In the table, 6 crystals of space group P2/m that contain tin are given with their band gaps, which were obtained from SCAN calculations in VASP. The calculations were done on structures that had previously been relaxed with PBE. The mean atomic mass is derived from the formula of each crystal rather than calculated.

\begin{tabular}{lrr}
\hline
crystal & mean atomic mass (u) & band gap (eV) \\
\hline
Zn3Pt4Sn3 & 133.26 & 0.000 \\
Cu3AuSn4 & 107.81 & 0.000 \\
Sn4Sb2BrCl & 104.21 & 0.000 \\
GeSnPb2Cl8 & 74.11 & 2.856 \\
GeSn3O8 & 46.40 & 1.180 \\
Si2GeSnO8 & 31.29 & 2.755 \\
\hline
\end{tabular}

Averaged over the 3 crystals that contain germanium, the band gap is 2.264 eV. For the remaining crystals, the average is 0.000 eV. Crystals with a larger band gap tend to have a lower mean atomic mass. This does not hold for every pair. GeSnPb2Cl8 has a larger band gap than GeSn3O8 (2.856 eV against 1.180 eV), but a higher mean atomic mass (74.11 u against 46.40 u).

Not all of these crystals are necessarily possible to make. Calculations of this kind cannot show this, and some of the crystals exist only on paper.